Log entry: substitution energy and distance to the site's neighbours of indium-doped crystals

This entry collects 7 indium-doped crystals. For each one I list the substitution energy and distance to the site's neighbours, calculated in the unnamed code at the r2SCAN level.

```
crystal	crystal structure	defect	substitution energy (eV)	mean distance to neighbours (Å)
ThCoSn	P-62m	In-doped, cell of 27 atoms	0.3	3.10
Al	hcp	In-doped, cell of 48 atoms	0.9	2.90
ZnHgSn2Sb4	I-4	In-doped, cell of 32 atoms	-0.2	2.83
Hg4TeSe3	P3m1	In-doped, cell of 32 atoms	-0.6	2.76
LiRh2Si2	P4/mbm	In-doped, cell of 30 atoms	1.0	2.71
CoSi	P2_13	In-doped, cell of 32 atoms	5.0	2.65
BN	wurtzite	In-doped, cell of 72 atoms	9.8	1.92
```

- Where the distance to the site's neighbours is larger, the substitution energy is usually lower. The rule is not strict.
- In-doped ThCoSn and In-doped Hg4TeSe3 do not fit the trend: distance to the site's neighbours 3.10 Å against 2.76 Å, yet substitution energy 0.3 eV against -0.6 eV, so the substitution energy of In-doped ThCoSn is higher.
- The distance to the site's neighbours of In-doped ThCoSn, 3.10 Å, is the largest distance to the site's neighbours here, while that of In-doped BN, 1.92 Å, is the smallest distance to the site's neighbours.